Calculated values of surface energy and mean nearest-neighbour distance for films that contain cadmium

Calculations with SevenNet-l3i5, performed in SevenNet, yield the surface energy and mean nearest-neighbour distance of the 9 films that contain cadmium listed below.

```
crystal         crystal structure    film  surface energy (J/m²)  mean nearest-neighbour distance (Å)
ZnCdHgTe3(010)               Imm2   4.5 Å                  0.108                                2.706
Cd3Te2Se(010)                Imm2   6.7 Å                  0.210                                2.733
CdSO4(100)                 Pmn2_1  13.1 Å                  0.322                                1.618
Zn2CdS3(100)               Cmc2_1  17.8 Å                  0.354                                2.365
CaCdF4(100)                  C2/m  18.7 Å                  0.370                                2.366
MgCdS2(11-20)                P3m1  12.2 Å                  0.420                                2.460
CdGeP2(110)                 I-42d   4.0 Å                  0.482                                2.343
Cd5Se4S(100)                 Immm   5.9 Å                  0.591                                2.758
ZnCdO2(100)                Pmn2_1   8.5 Å                  0.681                                2.009
```

For the crystals in the table, the mean nearest-neighbour distance does not follow the surface energy in any evident way. With respect to the mean nearest-neighbour distance, the extremes are Cd5Se4S(100) at 2.758 Å and CdSO4(100) at 1.618 Å.